We begin with a table of 15 crystals of space group R-3m. It shows the density, volume per atom and maximum zone-centre phonon frequency without LO shift of each crystal, calculated in UPET 0.3.1 with PET-MAD-S 1.6.

```
crystal     density (g/cm³)  volume per atom (Å³)  max. phonon at Γ, no LO shift (cm⁻¹)
ScTiH4                  3.3                 8.043                                1367.0
TiSiN2                  5.0                 8.567                                 779.9
RuMoN2                  9.5                 9.833                                 731.1
TaNbC2                 11.0                11.218                                 608.5
Li4BrN                  2.5                13.742                                 654.1
SrCaF4                  3.8                14.862                                 320.9
Ra2SrP2O8               6.1                15.206                                1019.3
Zn2Au3                 14.5                16.484                                 200.3
KBiO2                   6.7                17.385                                 408.5
Li3AgSe2                4.5                17.665                                 427.9
La2ZnGaAg4              8.1                21.725                                 146.3
AgBiSe2                 7.9                24.910                                 154.8
Li4AgI5                 4.7                27.313                                 301.2
CuBiBr4                 5.7                28.560                                 213.8
Ga4Br7                  3.9                32.256                                 284.0
```

The maximum zone-centre phonon frequency without LO shift ranges from 146.3 cm⁻¹ for La2ZnGaAg4 to 1367.0 cm⁻¹ for ScTiH4. When we compare volume per atom and maximum zone-centre phonon frequency without LO shift, we find that they tend to move in opposite directions: a larger volume per atom mostly goes with a lower maximum zone-centre phonon frequency without LO shift. The trend does not hold for Ga4Br7 and La2ZnGaAg4. Although the volume per atom of Ga4Br7 is larger (32.256 Å³ compared with 21.725 Å³), its maximum zone-centre phonon frequency without LO shift of 284.0 cm⁻¹ is higher than the 146.3 cm⁻¹ of La2ZnGaAg4. If we separate the 4 crystals that contain silver from the rest, we find an average maximum zone-centre phonon frequency without LO shift of 257.6 cm⁻¹ for this group and 598.9 cm⁻¹ for the remaining crystals.